Crystals that contain gallium: volume per atom and elastic constant C11

Below you'll find 11 crystals that contain gallium with their volume per atom and elastic constant C11. These are calculated values. The method was PBEsol, run in the unnamed code.

| crystal | volume per atom (Å³) | C11 (GPa) |
|---|---|---|
| Ba2NbGaO6 (P4/mmm) | 13.08 | 314 |
| GaIn5Sb6 (P3m1) | 33.63 | 72 |
| Ga3AsN2 (I-4m2) | 14.53 | 203 |
| Ga2In5Sb7 (R3m) | 32.92 | 76 |
| Ga7In (I4/mmm) | 18.81 | 88 |
| Sc2AlGaN4 (I-4) | 12.49 | 220 |
| Zn2GaPN4 (I-4) | 10.55 | 287 |
| Ga2In5As7 (R3m) | 26.63 | 100 |
| GaIn6As7 (R3) | 27.34 | 100 |
| GaIn6Sb7 (R3) | 33.69 | 77 |
| GaIn6P7 (R3) | 24.55 | 122 |

Ba2NbGaO6 has the highest elastic constant C11 in the table, at 314 GPa. GaIn5Sb6 has the lowest, at 72 GPa. Crystals with a larger volume per atom mostly have a lower elastic constant C11. It is a tendency, not a strict rule. Against this, Ga2In5As7 has a larger volume per atom than Ga7In (26.63 Å³ against 18.81 Å³). Its elastic constant C11, 100 GPa, is higher than that of Ga7In, 88 GPa. Split the table by whether the crystals contain indium. The 7 that do average 91 GPa in elastic constant C11, the others 256 GPa. Only one element changes along GaIn6P7 122 GPa, GaIn6As7 100 GPa, GaIn6Sb7 77 GPa, going down a group. The elastic constant C11 falls at each step.